### Mean nearest-neighbour distance, density of states near the Fermi level and surface energy across films that contain nickel

The values below are calculated with PBEsol in VASP 6.6.1 and cover the mean nearest-neighbour distance, density of states near the Fermi level and surface energy of 8 films that contain nickel.

| crystal | crystal structure | film | mean nearest-neighbour distance (Å) | DOS within 0.2 eV of the Fermi level (states/eV per atom) | surface energy (J/m²) |
|---|---|---|---|---|---|
| NiO(110) | rock salt | 4.4 Å | 1.9527 | 0.61 | 1.039 |
| TiAl2CoNi2(010) | Amm2 | 8.1 Å | 2.3512 | 0.77 | 2.001 |
| CoNi4(100) | C2/m | 3.5 Å | 2.3613 | 1.70 | 2.717 |
| Co2NiPd(110) | Pmmm | 4.2 Å | 2.3994 | 1.25 | 2.019 |
| HfVNiSi2(100) | I-4m2 | 5.6 Å | 2.4036 | 1.03 | 2.192 |
| Ni4Pd(001) | C2/m | 10.6 Å | 2.4283 | 1.75 | 2.771 |
| Al2NiPt(100) | Pmn2_1 | 8.2 Å | 2.4647 | 0.42 | 1.838 |
| NiCuSb2(11-20) | P-3m1 | 6.1 Å | 2.5339 | 0.55 | 1.038 |

The highest density of states near the Fermi level belongs to Ni4Pd(001), with 1.75 states/eV per atom. At the other end, the density of states near the Fermi level of Al2NiPt(100) is lowest, with 0.42 states/eV per atom. The data show a broad trend in which the surface energy is higher where the density of states near the Fermi level is higher. NiO(110) departs from this trend: its density of states near the Fermi level is higher than that of Al2NiPt(100) (0.61 states/eV per atom against 0.42 states/eV per atom), yet its surface energy is lower (1.039 J/m² against 1.838 J/m²).